The table lists the Debye temperature, bulk modulus and refractive index of 14 crystals that contain titanium. All values were calculated with PBEsol in VASP 6.6.1.

```json
[
  {"crystal": "TiCoAs", "structure": "half-Heusler", "elastic Debye temperature (K)": 506.8, "bulk modulus (GPa)": 181, "long-wavelength refractive index": 4.4},
  {"crystal": "ZrTiCo2P2", "structure": "P-4m2", "elastic Debye temperature (K)": 545.4, "bulk modulus (GPa)": 190, "long-wavelength refractive index": 4.3},
  {"crystal": "TiIrSb", "structure": "half-Heusler", "elastic Debye temperature (K)": 317.4, "bulk modulus (GPa)": 173, "long-wavelength refractive index": 4.2},
  {"crystal": "TiMoN2O2", "structure": "C2/m", "elastic Debye temperature (K)": 552.1, "bulk modulus (GPa)": 185, "long-wavelength refractive index": 3.2},
  {"crystal": "TiAg4S4", "structure": "I-42m", "elastic Debye temperature (K)": 195.1, "bulk modulus (GPa)": 57, "long-wavelength refractive index": 2.9},
  {"crystal": "ZrTiO4", "structure": "R-3m", "elastic Debye temperature (K)": 650.6, "bulk modulus (GPa)": 259, "long-wavelength refractive index": 2.8},
  {"crystal": "Ti2SiGeO8", "structure": "I-4m2", "elastic Debye temperature (K)": 698.9, "bulk modulus (GPa)": 227, "long-wavelength refractive index": 2.4},
  {"crystal": "Ba2ZrTiO6", "structure": "P4/mmm", "elastic Debye temperature (K)": 571.4, "bulk modulus (GPa)": 171, "long-wavelength refractive index": 2.4},
  {"crystal": "Y4HfTi3O14", "structure": "R-3m", "elastic Debye temperature (K)": 618.5, "bulk modulus (GPa)": 195, "long-wavelength refractive index": 2.4},
  {"crystal": "BaSrZrTiO6", "structure": "F-43m", "elastic Debye temperature (K)": 586.1, "bulk modulus (GPa)": 173, "long-wavelength refractive index": 2.3},
  {"crystal": "BaSrHfTiO6", "structure": "F-43m", "elastic Debye temperature (K)": 554.6, "bulk modulus (GPa)": 178, "long-wavelength refractive index": 2.3},
  {"crystal": "Sr2ZrTiO6", "structure": "Fm-3m", "elastic Debye temperature (K)": 614.8, "bulk modulus (GPa)": 175, "long-wavelength refractive index": 2.3},
  {"crystal": "HfTiSn2O8", "structure": "C2/m", "elastic Debye temperature (K)": 547.7, "bulk modulus (GPa)": 207, "long-wavelength refractive index": 2.3},
  {"crystal": "CsTiTlCl6", "structure": "P3m1", "elastic Debye temperature (K)": 128.1, "bulk modulus (GPa)": 10, "long-wavelength refractive index": 2.0}
]
```

The Debye temperature does not follow the refractive index in any clear way in these data. Of the crystals listed, 9 contain oxygen. On average their refractive index is 2.5. The other crystals average 3.6. TiCoAs has the highest refractive index in the table, 4.4. CsTiTlCl6 has the lowest refractive index, 2.0.